The table lists 6 crystals of space group Cm together with their formation energy, mean nearest-neighbour distance, density and net spin moment per atom, as calculated with PBE in VASP.

| crystal | formation energy (eV/atom) | mean nearest-neighbour distance (Å) | density (g/cm³) | net moment per atom (μB) |
|---|---|---|---|---|
| Mg2ZnCdCu2O6 | -1.379 | 2.001 | 4.870 | 0.167 |
| FeNiB | -0.253 | 2.117 | 7.744 | 0.733 |
| TiNbVO6 | -2.649 | 1.948 | 4.527 | 0.222 |
| MnFe2CoB2 | -0.314 | 2.130 | 7.736 | 0.893 |
| MgCo5O6 | -0.992 | 1.970 | 4.840 | 1.247 |
| Mn2ZnCd3O6 | -1.180 | 2.069 | 5.629 | 0.808 |

FeNiB comes out on top for formation energy with -0.253 eV/atom, while TiNbVO6 sits at the bottom with -2.649 eV/atom. Where the density is higher, the formation energy is usually higher too. Compare Mg2ZnCdCu2O6 with MgCo5O6. The density is higher for Mg2ZnCdCu2O6 (4.870 g/cm³ against 4.840 g/cm³), but the formation energy of Mg2ZnCdCu2O6 is lower (-1.379 eV/atom against -0.992 eV/atom).

With PBE, volumes usually come out slightly large, so the densities here are likely a bit low. Whether all of these crystals can be made is not something these calculations tell us, and some are known only on paper.